# Results for sulfur-doped crystals: substitution energy, density of states near the Fermi level, change in volume per atom and distance to the site's neighbours

The substitution energy, density of states near the Fermi level, change in volume per atom and distance to the site's neighbours of 8 sulfur-doped crystals were computed in VASP 6.6.1 at the PBEsol level and are listed here.

\begin{tabular}{lrrrrrr}
\hline
crystal & crystal structure & defect & substitution energy (eV) & DOS within 0.4 eV of the Fermi level (states/eV per atom) & change in volume (\%) & mean distance to neighbours (Å) \\
\hline
MnN & zinc blende & S-doped, cell of 32 atoms & 0.8 & 0.96 & 3.614 & 2.182 \\
In3Sb2P & P3m1 & S-doped, cell of 24 atoms & -0.4 & 0.13 & -1.408 & 2.669 \\
ZrHf2CN2 & P3m1 & S-doped, cell of 24 atoms & 0.5 & 0.28 & 2.949 & 2.444 \\
Hf2Ta3C5 & R-3m & S-doped, cell of 30 atoms & 0.0 & 0.27 & 2.419 & 2.454 \\
Zr3CN & R3c & S-doped, cell of 30 atoms & 0.8 & 0.59 & 2.719 & 2.460 \\
Ti2InN & P6\_3/mmc & S-doped, cell of 32 atoms & 2.0 & 0.54 & 3.037 & 2.263 \\
MoN & P6\_3/mmc & S-doped, cell of 32 atoms & 2.1 & 0.45 & 2.794 & 2.295 \\
Ta4W2CN5 & Pm & S-doped, cell of 24 atoms & 2.9 & 0.32 & 3.773 & 2.358 \\
\hline
\end{tabular}

At 2.669 Å, the distance to the site's neighbours of S-doped In3Sb2P is the largest in the set, and at 2.182 Å, that of S-doped MnN is the smallest. As the distance to the site's neighbours increases, the change in volume per atom mostly decreases. S-doped Ta4W2CN5 and S-doped Ti2InN run against this tendency: S-doped Ta4W2CN5 has the larger distance to the site's neighbours (2.358 Å against 2.263 Å), yet its change in volume per atom is larger, 3.773 % against 3.037 %. All defects are neutral, with energies given for atoms exchanged with the pure elements.